We ran SCAN calculations in VASP 6.6.1 for 12 films with (100) faces. The table gives the resulting band gap, ionisation energy and electron affinity for each of them. The crystal structures were relaxed beforehand with PBE.

```
crystal            crystal structure                     film  band gap (eV)  ionisation energy (eV)  electron affinity (eV)
VAlO4(100)                     I-4m2                    7.4 Å            1.5                   8.351                     6.8
Ga3InO6(100)                       –  12 Å, In at the surface            2.5                   7.059                     4.6
Si5Ge2C(100)                     I-4                    5.3 Å            0.7                   5.073                     4.3
Al2Ga3Sb2As3(100)              I-4m2                    4.2 Å            1.1                   5.191                     4.0
Si2Sn(100)                      C2/m         18.5 Å, H-capped            0.7                   4.574                     3.9
HfO2(100)                   P4_2/mnm                   12.1 Å            4.3                   8.113                     3.8
Si5Ge(100)                      Imm2          7.8 Å, H-capped            1.5                   4.928                     3.5
SiGe2(100)                     I-4m2          8.0 Å, H-capped            1.4                   4.736                     3.3
LiBeAs(100)                   P4/nmm                    9.4 Å            1.4                   4.431                     3.0
YTaO4(100)                     I-4m2                    8.0 Å            4.0                   6.877                     2.9
CaMgH4(100)                   P2_1/m                    5.8 Å            3.2                   6.000                     2.8
BaBrCl(100)                   P4/nmm                    9.9 Å            5.4                   7.083                     1.7
```

The 4 crystals that contain silicon have a mean band gap of 1.1 eV, compared with 2.9 eV for the rest. Sorting the table by band gap shows that the ionisation energy mostly increases along with it, in the sense that a larger band gap tends to go with a higher ionisation energy. An exception to this trend shows up with YTaO4(100) and VAlO4(100). Although YTaO4(100) has the larger band gap of the two (4.0 eV against 1.5 eV), its ionisation energy is lower, at 6.877 eV against 8.351 eV.